## Calculated values of elastic constant C11, transverse speed of sound and lattice parameter a across crystals of space group Fm-3m that contain chlorine

The table below collects the elastic constant C11, transverse speed of sound and lattice parameter a for 13 crystals of space group Fm-3m that contain chlorine. Every value comes from a PBEsol calculation carried out in VASP 6.6.1.

| crystal | C11 (GPa) | transverse speed of sound (km/s) | a (Å) |
|---|---|---|---|
| Cs2SnCl6 | 17.31 | 1.31 | 10.35 |
| Cs2TeCl6 | 17.62 | 1.32 | 10.43 |
| Cs2MnCl6 | 19.16 | 1.39 | 10.11 |
| Rb2ZrCl6 | 19.74 | 1.49 | 10.10 |
| Rb2SnCl6 | 19.97 | 1.47 | 10.09 |
| Rb2SeCl6 | 21.78 | 1.58 | 9.97 |
| Rb2WCl6 | 22.36 | 1.40 | 9.84 |
| K2PtCl6 | 24.66 | 1.54 | 9.71 |
| K2WCl6 | 25.14 | 1.56 | 9.68 |
| Cs2NaBiCl6 | 41.98 | 1.65 | 10.80 |
| Cs2NaYCl6 | 42.85 | 1.88 | 10.66 |
| Rb2AgBiCl6 | 50.66 | 1.53 | 10.62 |
| Cs2CdPbCl6 | 58.67 | 1.65 | 10.82 |

The transverse speed of sound ranges from 1.31 km/s for Cs2SnCl6 up to 1.88 km/s for Cs2NaYCl6. In general, the transverse speed of sound follows the elastic constant C11: where the elastic constant C11 is higher, the transverse speed of sound is usually higher too. An example that runs the other way is Rb2AgBiCl6, whose elastic constant C11 of 50.66 GPa is higher than the 21.78 GPa of Rb2SeCl6, while its transverse speed of sound, 1.53 km/s, is lower than the 1.58 km/s found for Rb2SeCl6.